The densities of states near the Fermi level of crystals of space group R-3m

For this comparison I took 15 crystals of space group R-3m and calculated their densities of states near the Fermi level with WC, using Quantum ESPRESSO. The geometries were relaxed beforehand, using PBEsol. I include the mean atomic mass for reference. It depends only on the formula.

\begin{tabular}{lrr}
\hline
crystal & DOS within 0.2 eV of the Fermi level (states/eV per atom) & mean atomic mass (u) \\
\hline
Ti5C2N3 & 0.3 & 31 \\
NiRuSi4 & 0.3 & 45 \\
InFe2Co4Si & 0.6 & 61 \\
CoCu3 & 0.7 & 62 \\
Sc2GeTe2Se2 & 0.8 & 82 \\
CoCu4Pt & 1.2 & 85 \\
Ti4FeCuIr2 & 0.8 & 87 \\
Ni2Cu2Ir & 1.0 & 87 \\
GeSb2Te2Se2 & 0.4 & 104 \\
NiW & 1.1 & 121 \\
NbW & 1.2 & 138 \\
TiW4 & 0.4 & 157 \\
Sr2TlCdHg4 & 0.4 & 162 \\
Hg4Sb & 0.4 & 185 \\
Bi & 0.1 & 209 \\
\hline
\end{tabular}

On average, the density of states near the Fermi level is 0.9 states/eV per atom for the 4 crystals that contain copper and 0.5 states/eV per atom for the rest. There is no obvious pattern connecting the density of states near the Fermi level with the mean atomic mass in this set.